## A table of Debye temperature and lattice parameter a for crystals of space group P-4m2 that contain phosphorus

The table below lists the Debye temperature and lattice parameter a of 12 crystals of space group P-4m2 that contain phosphorus, all calculated with SevenNet-l3i5 in SevenNet 0.13.0.

\begin{tabular}{lrr}
\hline
crystal & elastic Debye temperature (K) & a (Å) \\
\hline
In4Sb3P & 178.8 & 4.548 \\
TiAlP2 & 371.0 & 3.910 \\
GaBP2 & 515.1 & 3.376 \\
Ga2SbP & 282.9 & 4.130 \\
Al2SbP & 334.8 & 4.132 \\
CdSnP2 & 260.1 & 4.171 \\
AlBP2 & 621.2 & 3.364 \\
In2AsP & 252.6 & 4.291 \\
GaAlP2 & 432.2 & 3.893 \\
Al4AsP3 & 457.6 & 3.926 \\
GaInP2 & 340.2 & 4.045 \\
In3AuP2Te2 & 170.9 & 4.367 \\
\hline
\end{tabular}

When we compare the lattice parameter a with the Debye temperature, we see that a larger lattice parameter a usually comes with a lower Debye temperature. This does not hold for In4Sb3P and In3AuP2Te2, though: the lattice parameter a of In4Sb3P is larger (4.548 Å compared with 4.367 Å), yet its Debye temperature is higher than that of In3AuP2Te2 (178.8 K compared with 170.9 K). Of all the crystals in the table, In4Sb3P has the largest lattice parameter a (4.548 Å) and AlBP2 the smallest (3.364 Å).